**Band gap and formation energy, computed for crystals of space group R3m**

Here are 10 crystals of space group R3m, and for each one we've got the band gap and formation energy, computed with r2SCAN using the unnamed code.

```
crystal	band gap (eV)	formation energy (eV/atom)
YSc3GaN5	0.70	-1.682
MgAl4As4Se	1.73	-0.773
Zn2Cd2HgS5	1.05	-0.739
Al2InB2N5	1.36	-0.684
AlIn4N5	0.30	-0.312
AgInTe2	0.00	-0.311
Ga3InSb2P2	0.00	-0.296
In3Au2Pd	0.00	-0.274
GaIn2B2P5	0.18	-0.044
CdGeSbP	0.00	0.179
```

Crystals with a larger band gap mostly have a lower formation energy. GaIn2B2P5 and AgInTe2 don't follow the trend. The band gap of GaIn2B2P5 is 0.18 eV, that of AgInTe2 0.00 eV, yet GaIn2B2P5 has the higher formation energy: −0.044 eV/atom against −0.311 eV/atom. Al2InB2N5 and YSc3GaN5 don't follow it either: Al2InB2N5 has the larger band gap, 1.36 eV to 0.70 eV for YSc3GaN5, but a formation energy of −0.684 eV/atom, which is higher than the −1.682 eV/atom of YSc3GaN5. Of the crystals listed, 3 contain aluminium. Their band gap averages 1.13 eV, against 0.28 eV for the remaining ones.